**Point defects in crystals that contain magnesium: calculated maximum shift of a host atom and outward shift of the neighbours**

The table below lists the maximum shift of a host atom and outward shift of the neighbours of 11 point defects in crystals that contain magnesium, all of which were calculated with MEAM in LAMMPS 22 Jul 2025.

```json
[
  {"crystal": "Li3Mg2", "crystal structure": "C2/m", "defect": "Mg vacancy, cell of 34 atoms", "max. shift of a host atom (Å)": 0.23, "mean outward shift of neighbours (Å)": -0.043},
  {"crystal": "Mg7Al", "crystal structure": "P-6m2", "defect": "Al vacancy, cell of 47 atoms", "max. shift of a host atom (Å)": 0.04, "mean outward shift of neighbours (Å)": 0.032},
  {"crystal": "MgAl2", "crystal structure": "cubic Laves", "defect": "Al-on-Mg antisite, cell of 48 atoms", "max. shift of a host atom (Å)": 0.05, "mean outward shift of neighbours (Å)": -0.012},
  {"crystal": "CaMg2", "crystal structure": "P6_3/mmc", "defect": "Mg-on-Ca antisite, cell of 36 atoms", "max. shift of a host atom (Å)": 0.11, "mean outward shift of neighbours (Å)": -0.028},
  {"crystal": "Li11Mg", "crystal structure": "P-6m2", "defect": "Li vacancy (site 2 of 6), cell of 47 atoms", "max. shift of a host atom (Å)": 0.96, "mean outward shift of neighbours (Å)": -0.004},
  {"crystal": "LiMg7", "crystal structure": "P-6m2", "defect": "Mg-on-Li antisite, +0.5% biaxial strain in the (0001) plane, cell of 48 atoms", "max. shift of a host atom (Å)": 0.02, "mean outward shift of neighbours (Å)": 0.018},
  {"crystal": "YMg2", "crystal structure": "P6_3/mmc", "defect": "Y-on-Mg antisite (site 2 of 2), cell of 36 atoms", "max. shift of a host atom (Å)": 0.07, "mean outward shift of neighbours (Å)": 0.062},
  {"crystal": "LiMg", "crystal structure": "Amm2", "defect": "Mg vacancy, −1.5% biaxial strain in the (10-10) plane, cell of 31 atoms", "max. shift of a host atom (Å)": 0.13, "mean outward shift of neighbours (Å)": -0.045},
  {"crystal": "Li7Mg", "crystal structure": "P-6m2", "defect": "Li vacancy (site 3 of 3), cell of 47 atoms", "max. shift of a host atom (Å)": 0.24, "mean outward shift of neighbours (Å)": -0.059},
  {"crystal": "Li2Mg", "crystal structure": "Cmcm", "defect": "Mg vacancy, cell of 35 atoms", "max. shift of a host atom (Å)": 0.77, "mean outward shift of neighbours (Å)": -0.101},
  {"crystal": "Y2Mg", "crystal structure": "R32", "defect": "Mg vacancy, cell of 23 atoms", "max. shift of a host atom (Å)": 0.24, "mean outward shift of neighbours (Å)": -0.046}
]
```

The table suggests that a larger outward shift of the neighbours goes, more often than not, with a smaller maximum shift of a host atom. Against this trend, the Li vacancy in Li11Mg combines a larger outward shift of the neighbours than the Mg vacancy in LiMg (-0.004 Å versus -0.045 Å) with a maximum shift of a host atom that is larger (0.96 Å versus 0.13 Å). If we group together the 6 crystals that contain lithium, their mean maximum shift of a host atom comes to 0.39 Å, while the other crystals average 0.10 Å. Among these crystals, the Li vacancy in Li11Mg has the largest maximum shift of a host atom, at 0.96 Å, while the Mg-on-Li antisite in LiMg7 has the smallest, at 0.02 Å.